### Computed degree of spin polarisation near the Fermi level and net spin moment per atom for crystals that contain tin

We calculated the degree of spin polarisation near the Fermi level and net spin moment per atom of 10 crystals that contain tin with PBE in CP2K and list the results below. Structural relaxation preceded these calculations and used rev-vdW-DF2.

```
crystal           degree of spin polarisation (%)  net moment per atom (μB)
ReSnS4 (P3m1)                                  77                      0.14
HfVSnSe6 (P3m1)                                66                      0.13
ReSnSeS3 (P3m1)                                65                      0.14
ReSnSe4 (P3m1)                                 57                      0.15
ReSnSe4 (P-3m1)                                54                      0.16
TiVSnSe6 (P3m1)                                48                      0.12
ZrReSnSe6 (P3m1)                               41                      0.11
CuSn3O4 (P4/mmm)                               36                      0.09
ReSnSe4 (P2/m)                                 24                      0.17
VSnTe3Se (P3m1)                                 3                      0.17
```

Among these crystals, the degree of spin polarisation near the Fermi level is highest for ReSnS4 (77 %) and lowest for VSnTe3Se (3 %). The degree of spin polarisation near the Fermi level and the net spin moment per atom show no clear relation in this table.